Calculated ionisation energy and band gap for 15 films with (100) faces are tabulated here. Method: PBEsol, program: SIESTA. These calculations use structures previously relaxed with PBE.

| crystal | crystal structure | film | ionisation energy (eV) | band gap (eV) |
|---|---|---|---|---|
| AlGaWO6(100) | P-42_1m | 4.6 Å | 7.58 | 2.374 |
| ZrO2(100) | Pca2_1 | 10.6 Å | 6.99 | 3.644 |
| SrCaTi2O6(100) | I-42m | 10.9 Å | 6.00 | 2.572 |
| ZrTiO4(100) | C2/m | 15.4 Å | 5.85 | 1.859 |
| LiAgF2(100) | Pmn2_1 | 4.7 Å | 5.81 | 1.717 |
| Zn4CdSe5(100) | I-4m2 | 8.2 Å | 5.80 | 1.782 |
| Sr2HfSnO6(100) | I4/m | 8.7 Å | 5.73 | 2.356 |
| MgZn4Te4Se(100) | Imm2 | 4.4 Å | 5.49 | 2.200 |
| In2TeS(100) | Pmn2_1 | 4.3 Å | 5.45 | 1.115 |
| Al6Sb2AsP3(100) | C2 | 12.3 Å | 5.10 | 0.839 |
| AlGa4SbAs4(100) | Imm2 | 8.3 Å | 4.74 | 0.847 |
| LaAgSO(100) | P4/nmm | 4.1 Å | 4.69 | 1.580 |
| LiP5(100) | Pna2_1 | 5.3 Å | 4.42 | 0.641 |
| ScAl2Ga3N6(100) | – | 10 Å, Sc at the surface | 4.32 | 2.285 |
| Si3Ge(100) | C2 | 6.8 Å, H-capped | 4.30 | 0.576 |

Of all entries, ZrO2(100) has the largest band gap at 3.644 eV, while Si3Ge(100) has the smallest at 0.576 eV. Where the ionisation energy is higher, the band gap is larger in most cases. In2TeS(100) and ScAl2Ga3N6(100) run against this: In2TeS(100) has the higher ionisation energy (5.45 eV against 4.32 eV), yet its band gap is smaller, 1.115 eV against 2.285 eV. With almost equal ionisation energy, 4.32 eV for ScAl2Ga3N6(100) and 4.30 eV for Si3Ge(100), the two still differ clearly in band gap, at 2.285 eV and 0.576 eV. Crystals that contain oxygen, 6 in all, show a mean band gap of 2.397 eV. For the others the mean is 1.334 eV.